For 11 nitrogen-doped crystals, the gap between filled and empty levels and change in volume per atom were computed with the unnamed plane-wave code using PBEsol. The values are collected in the table below.

```
crystal     crystal structure                                                                defect  gap between filled and empty levels (eV)  change in volume (%)
MgZnO2                   R-3m                                             N-doped, cell of 28 atoms                                      0.00                 0.466
ZnO                  P4_2/mnm      N-doped, +3% biaxial strain in the (001) plane, cell of 32 atoms                                      0.00                −0.478
Zn4SiSnO8               F-43m                                             N-doped, cell of 56 atoms                                      0.00                 0.009
B4C                      R-3m                                             N-doped, cell of 60 atoms                                      0.00                 0.112
GeC                      P3m1                                             N-doped, cell of 40 atoms                                      0.00                 0.002
MgZn3O4                    Cm  N-doped, −2.4% biaxial strain in the (11-20) plane, cell of 32 atoms                                      0.10                 0.586
Al2Ga2As3P              P-4m2                                             N-doped, cell of 32 atoms                                      0.37                −4.101
CdSnO3                    R-3                                             N-doped, cell of 40 atoms                                      0.46                 0.334
Sc2AlGaO6                  Cm                                             N-doped, cell of 40 atoms                                      0.51                 0.620
Zr3GeO8                  Cmmm                                             N-doped, cell of 24 atoms                                      0.62                 0.966
TiSiGeSnO8               Imm2                                             N-doped, cell of 36 atoms                                      0.93                 0.636
```

Where the gap between filled and empty levels is larger, the change in volume per atom is usually larger too. Counter to this trend, the gap between filled and empty levels of N-doped Al2Ga2As3P (0.37 eV) is larger than that of N-doped MgZnO2 (0.00 eV), and yet the change in volume per atom of N-doped Al2Ga2As3P (−4.101 %) is smaller than that of N-doped MgZnO2 (0.466 %). Within this set, N-doped Zr3GeO8 shows the largest change in volume per atom and N-doped Al2Ga2As3P the smallest.